Formation energy, maximum zone-centre phonon frequency without LO shift, Young's modulus and Poisson's ratio for a set of crystals of three elements

Here you will find 13 crystals of three elements with their formation energy, maximum zone-centre phonon frequency without LO shift, Young's modulus and Poisson's ratio, each value calculated using PET-OMat-S as implemented in UPET.

| crystal | formation energy (eV/atom) | max. phonon at Γ, no LO shift (cm⁻¹) | Young's modulus (GPa) | Poisson's ratio |
|---|---|---|---|---|
| FeCoPd (Imm2) | 0.039 | 261 | 238.7 | 0.116 |
| Hf3NbSi8 (C222) | −0.487 | 373 | 242.9 | 0.217 |
| Si7Ge4Sn (Cm) | 0.069 | 454 | 120.6 | 0.219 |
| Hf4AlN3 (P6_3/mmc) | −1.469 | 538 | 291.4 | 0.242 |
| Zr5CN4 (I4/m) | −1.666 | 561 | 353.4 | 0.248 |
| Hf4CN3 (C2/m) | −1.649 | 617 | 377.0 | 0.248 |
| Si9Ge3N16 (P1) | −0.897 | 997 | 298.4 | 0.253 |
| HfGeN2 (C2/m) | −0.649 | 635 | 177.9 | 0.260 |
| TiNbSi (P-62m) | −0.692 | 460 | 229.3 | 0.266 |
| In3AsP2 (P-4m2) | −0.227 | 307 | 74.5 | 0.271 |
| MgSnS2 (P4/mmm) | −0.800 | 164 | 84.2 | 0.278 |
| TiCoBi (half-Heusler) | −0.287 | 229 | 151.0 | 0.299 |
| AgPd3Sn (R3m) | 0.001 | 192 | 36.0 | 0.440 |

There is a general tendency for a higher Young's modulus to go with a higher maximum zone-centre phonon frequency without LO shift. Do not expect it to hold for every pair. The trend does not hold for FeCoPd compared with Si7Ge4Sn. Although FeCoPd has the higher Young's modulus, 238.7 GPa against 120.6 GPa, its maximum zone-centre phonon frequency without LO shift of 261 cm⁻¹ is lower than the 454 cm⁻¹ of Si7Ge4Sn. The 5 crystals that contain nitrogen have a mean maximum zone-centre phonon frequency without LO shift of 670 cm⁻¹. The others average 305 cm⁻¹.